### Crystals with the Heusler structure: lattice parameter a, density of states near the Fermi level and density

For 10 crystals with the Heusler structure, the table gives the lattice parameter a, density of states near the Fermi level and density as calculated with vdW-DF-C09 using SIESTA. The mean atomic mass is not a calculated result but follows from the formula.

```
crystal,a (Å),mean atomic mass (u),DOS within 0.2 eV of the Fermi level (states/eV per atom),density (g/cm³)
InNi2Sn,6.27,88,0.325,9.465
TiMnRh2,6.08,77,0.337,9.126
V2RuRe,6.00,97,0.937,11.991
TiNi2Sn,6.06,71,0.657,8.470
LaMgAg2,7.14,95,0.874,6.924
Ta2RuRe,6.32,162,0.655,17.052
TiGaNi2,5.84,59,0.832,7.840
MnAlNi2,5.73,50,0.678,7.051
MgInAg2,6.68,89,0.201,7.905
LuInAu2,6.83,171,0.397,14.279
```

In most cases, a crystal with a higher mean atomic mass also has a larger lattice parameter a. V2RuRe runs against this: its mean atomic mass is higher than that of InNi2Sn (97 u against 88 u), yet its lattice parameter a is smaller (6.00 Å against 6.27 Å). At 7.14 Å, the lattice parameter a of LaMgAg2 is the largest in the table. That of MnAlNi2, at 5.73 Å, is the smallest. For the 4 crystals that contain nickel, the mean lattice parameter a comes to 5.97 Å. For the others it comes to 6.51 Å.